**Crystals with the antifluorite structure: lattice parameter a, minimum direct gap and density**

Using GPAW with SCAN, we computed the lattice parameter a, minimum direct gap and density of 7 crystals with the antifluorite structure. The table gives the values.

| crystal | a (Å) | minimum direct gap (eV) | density (g/cm³) |
|---|---|---|---|
| Li2O | 4.6096 | 5.96 | 2.026 |
| Li2S | 5.6980 | 4.93 | 1.648 |
| Li2Se | 5.9952 | 4.06 | 2.863 |
| Mg2Si | 6.3283 | 2.49 | 2.010 |
| Ca2Si | 7.1506 | 0.80 | 1.966 |
| Rb2Se | 8.0115 | 2.48 | 3.228 |
| K2Te | 8.1469 | 2.61 | 2.528 |

The largest lattice parameter a in the table was found for K2Te, at 8.1469 Å. The smallest lattice parameter a was that of Li2O, at 4.6096 Å. As a tendency, a larger minimum direct gap went with a smaller lattice parameter a in this table. An exception to this was found in K2Te compared with Ca2Si: 2.61 eV against 0.80 eV for the minimum direct gap, which is larger for K2Te, but 8.1469 Å against 7.1506 Å for the lattice parameter a, which is larger for K2Te. The lattice parameter a rose steadily along Li2O 4.6096 Å, Li2S 5.6980 Å, Li2Se 5.9952 Å, a series in which one element was replaced by the next one down its group. Averaged over the 3 crystals that contain lithium, the lattice parameter a was 5.4343 Å. For the remaining crystals the mean was 7.4093 Å. Mg2Si and Rb2Se had nearly the same minimum direct gap (2.49 eV and 2.48 eV) but clearly different lattice parameters a (6.3283 Å and 8.0115 Å).